### Computed density and volume per atom, crystals of space group P-3m1

This table holds the density and volume per atom of 8 crystals of space group P-3m1, calculated with PET-MAD-S 1.6+D3(BJ) in UPET 0.3.1. I did not calculate the mean atomic mass. It is fixed by the formula of each crystal.

| crystal | density (g/cm³) | volume per atom (Å³) | mean atomic mass (u) |
|---|---|---|---|
| Mo2SeS3 | 5.5 | 18.5 | 61.18 |
| MgZn3I8 | 5.3 | 32.0 | 102.97 |
| GaInSeS | 4.9 | 25.2 | 73.89 |
| Rb4TiPtF12 | 4.8 | 15.7 | 45.16 |
| Rb4TiPtBr12 | 4.6 | 31.3 | 85.76 |
| Mg2GeO4 | 4.1 | 10.8 | 26.46 |
| ZnCd2Cl6 | 4.0 | 23.5 | 55.88 |
| Rb4TiPtCl12 | 3.5 | 26.7 | 56.12 |

On the whole, the mean atomic mass is higher where the volume per atom is larger. One pair that does not fit is ZnCd2Cl6 (volume per atom 23.5 Å³, mean atomic mass 55.88 u) and Mo2SeS3 (volume per atom 18.5 Å³, mean atomic mass 61.18 u). The volume per atom of ZnCd2Cl6 is larger, and still its mean atomic mass is lower. Down one group, with everything else fixed, the volume per atom goes up step by step: Rb4TiPtF12 15.7 Å³, Rb4TiPtCl12 26.7 Å³, Rb4TiPtBr12 31.3 Å³. Of all entries, MgZn3I8 comes out with the largest volume per atom (32.0 Å³). The smallest volume per atom is that of Mg2GeO4, at 10.8 Å³.